### Results for crystals of three elements: density and volume per atom

For 11 crystals of three elements, the density and volume per atom were calculated with PET-OMat-S+D3(BJ) using UPET, and the table gives the results. The mean atomic mass column is derived from each formula rather than computed.

\begin{tabular}{lrrr}
\hline
crystal & density (g/cm³) & volume per atom (Å³) & mean atomic mass (u) \\
\hline
Sc3Ga2N5 (I4/mmm) & 5.35 & 10.7 & 34.4 \\
Y2Mn2O7 (Fd-3m) & 5.36 & 11.3 & 36.3 \\
W4Se7S (Cm) & 9.28 & 19.7 & 110.0 \\
Zn2TeSe (I-42d) & 5.53 & 25.3 & 84.3 \\
PHF2 (P2\_12\_12\_1) & 2.26 & 12.9 & 17.5 \\
AlGa2P3 (Cc) & 3.55 & 20.2 & 43.2 \\
ZrSnSe4 (P-3m1) & 5.79 & 25.1 & 87.6 \\
NbAlO4 (P-4m2) & 5.07 & 10.0 & 30.6 \\
SrZrO3 (Pnma) & 5.42 & 13.9 & 45.4 \\
Hf3Ge3N8 (Pm) & 7.16 & 14.3 & 61.8 \\
InBi3S6 (R3m) & 6.29 & 24.7 & 93.4 \\
\hline
\end{tabular}

Of all entries, Zn2TeSe reaches the largest volume per atom (25.3 Å³) and NbAlO4 the smallest (10.0 Å³). Crystals with a higher mean atomic mass mostly have a larger volume per atom as well. W4Se7S and Zn2TeSe run against this tendency: W4Se7S has the higher mean atomic mass (110.0 u against 84.3 u), yet its volume per atom is smaller, 19.7 Å³ against 25.3 Å³. Another case runs against the trend. Sc3Ga2N5 has a higher mean atomic mass than PHF2, 34.4 u against 17.5 u, but its volume per atom of 10.7 Å³ is smaller than the 12.9 Å³ of PHF2.